# Calculated outward shift of the neighbours and defect formation energy of point defects in crystals that contain tin

The values of outward shift of the neighbours and defect formation energy in this table are calculated, not measured. They come from PET-MAD-S 1.6 runs in UPET for 12 point defects in crystals that contain tin.

```
crystal    crystal structure                                             defect  mean outward shift of neighbours (Å)  defect formation energy (eV)
Ge3Sn                   P3m1  Sn-on-Ge antisite (site 5 of 6), cell of 32 atoms                                 0.108                          -0.3
Cu2AgSn                 Cmcm                Ag-on-Cu antisite, cell of 32 atoms                                 0.044                           0.2
Ta6InSn                 Pm-3                In-on-Ta antisite, cell of 32 atoms                                 0.040                           0.6
SnSb2Te4                   –         Te-on-Sn antisite, sheet, cell of 28 atoms                                 0.034                           1.3
Si5GeSnC5                 Cm         Si vacancy (site 4 of 5), cell of 35 atoms                                 0.024                           0.6
SnPbSeS                  R3m                 Sn-on-S antisite, cell of 28 atoms                                 0.018                           2.3
LiPd2Sn              Heusler                Sn-on-Li antisite, cell of 32 atoms                                -0.003                           1.6
Na2CdSn             P6_3/mmc                Cd-on-Sn antisite, cell of 32 atoms                                -0.040                           1.0
ZrSnSe4                    –         Se-on-Sn antisite, sheet, cell of 36 atoms                                -0.043                           1.9
SnP3                    R-3m                        P vacancy, cell of 31 atoms                                -0.064                           1.3
CuAuSn2                   R3         Cu vacancy (site 3 of 3), cell of 23 atoms                                -0.065                           0.4
Ge2Sn                  P-3m1                Ge-on-Sn antisite, cell of 24 atoms                                -0.123                          -0.4
```

- No clear link between defect formation energy and outward shift of the neighbours appears here.
- Split the table into the 3 crystals that contain germanium and the rest. The mean defect formation energy is 0.0 eV for the first group and 1.2 eV for the second.
- The defect formation energy is highest for the Sn-on-S antisite in SnPbSeS, with 2.3 eV. It is lowest for the Ge-on-Sn antisite in Ge2Sn, with -0.4 eV.